The table below lists the minimum direct gaps of 10 crystals of space group Cc, calculated with SCAN in VASP 6.6.1. The structures themselves were relaxed with PBE, not with the method used for the values. Unlike the other columns, the mean atomic mass comes from the chemical formula, not from the calculations.

| crystal | mean atomic mass (u) | minimum direct gap (eV) |
|---|---|---|
| Si2GeN4 | 26.4 | 3.7 |
| GeO2 | 34.9 | 3.6 |
| SnO2 | 50.2 | 2.6 |
| HfAu2S3 | 111.4 | 2.4 |
| Ga2S3 | 47.1 | 2.0 |
| AlAgSeS | 61.5 | 1.9 |
| Au2SiS3 | 86.4 | 1.7 |
| Au2SnS3 | 101.5 | 1.4 |
| BaSbCl | 98.2 | 0.6 |
| Au2PbS3 | 116.2 | 0.4 |

The minimum direct gap ranges from 0.4 eV for Au2PbS3 up to 3.7 eV for Si2GeN4. Where the minimum direct gap is larger, the mean atomic mass is usually lower. An exception is HfAu2S3: its minimum direct gap is larger than that of Au2SiS3 (2.4 eV against 1.7 eV), yet its mean atomic mass is higher (111.4 u against 86.4 u). Mean minimum direct gap: 1.6 eV for the 6 crystals that contain sulfur, 2.6 eV for all others.